**Table: volume per atom and density of crystals that contain zirconium**

For 8 crystals that contain zirconium, the table lists volume per atom and density. These are calculated values, obtained with PBE in VASP. Just to be clear, the mean atomic masses are not computed results but are simply derived from the formulae.

```
crystal              mean atomic mass (u)  volume per atom (Å³)  density (g/cm³)
Zr3NbTe2 (P6/mmm)                  103.63                  23.7              7.3
ZrNb2N3 (P-3m1)                     53.18                  11.2              7.9
ZrReF (P-6m2)                       98.81                  15.5             10.6
ZrPd3Ge2 (P-4m2)                    92.62                  18.3              8.4
Zr2TeSe (Pmmm)                      97.25                  29.4              5.5
BaZrO2 (R-3m)                       65.14                  22.9              4.7
Rb2ZrH4 (I-42m)                     38.03                  29.1              2.2
Zr2S (antifluorite)                 71.50                  19.8              6.0
```

The table suggests that the density tends to be lower in crystals whose volume per atom is larger, at least as a rule. Take Zr3NbTe2 and BaZrO2, which do not fit: the volume per atom of Zr3NbTe2 is larger (23.7 Å³, against 22.9 Å³ for BaZrO2), whilst its density is higher (7.3 g/cm³, against 4.7 g/cm³). Zr3NbTe2 takes up more room per atom than BaZrO2 and yet is denser. That is entirely down to its heavier atoms, with a mean atomic mass of 103.63 u against 65.14 u. Of all the crystals here, Zr2TeSe has the largest volume per atom (29.4 Å³) and ZrNb2N3 the smallest (11.2 Å³). Measured volumes are usually a little smaller than those from PBE, which means its densities run slightly low.